# Computed values of minimum optical phonon frequency, electronic permittivity, bulk modulus and static permittivity for crystals that contain magnesium

The table lists the minimum optical phonon frequency, electronic permittivity, bulk modulus and static permittivity of 13 crystals that contain magnesium, calculated with PBE in Quantum ESPRESSO.

| crystal | structure | min. optical phonon at Γ (cm⁻¹) | electronic relative permittivity | bulk modulus (GPa) | static relative permittivity |
|---|---|---|---|---|---|
| RbKMg2F6 | Fm-3m | 107.50 | 2.127 | 66 | 7.0 |
| RbMgF3 | cubic perovskite | 137.13 | 2.187 | 65 | 6.7 |
| MgZnF4 | Cmmm | 79.77 | 2.240 | 95 | 6.8 |
| MgO | Pm-3n | 189.44 | 2.625 | 92 | 4.7 |
| MgO | P6_3/mmc | 285.64 | 3.031 | 124 | 7.7 |
| MgZnO2 | Pmn2_1 | 107.74 | 3.731 | 120 | 7.9 |
| Mg3ZnO4 | Pm-3m | 175.95 | 3.796 | 154 | 14.3 |
| MgZnO2 | R-3m | 149.57 | 4.112 | 156 | 18.9 |
| RbMgScN2 | P-4m2 | 41.77 | 4.751 | 46 | 12.6 |
| Mg4HfN4 | P-43m | 192.58 | 5.606 | 129 | 11.0 |
| MgGeN2 | R-3m | 207.56 | 6.499 | 184 | 24.4 |
| MgZn3Se4 | Pmm2 | 56.62 | 6.620 | 54 | 9.9 |
| MgTe | NiAs type | 90.95 | 9.158 | 46 | 21.1 |

Averaged over the 3 crystals that contain rubidium, the bulk modulus is 59 GPa. Over the remaining crystals it is 115 GPa. In most cases, where the bulk modulus is higher, the minimum optical phonon frequency is higher too. MgZnF4 and RbMgF3 depart from this pattern. The bulk modulus is higher for MgZnF4 (95 GPa) than for RbMgF3 (65 GPa), yet the minimum optical phonon frequency of MgZnF4, at 79.77 cm⁻¹, is lower than the 137.13 cm⁻¹ found for RbMgF3.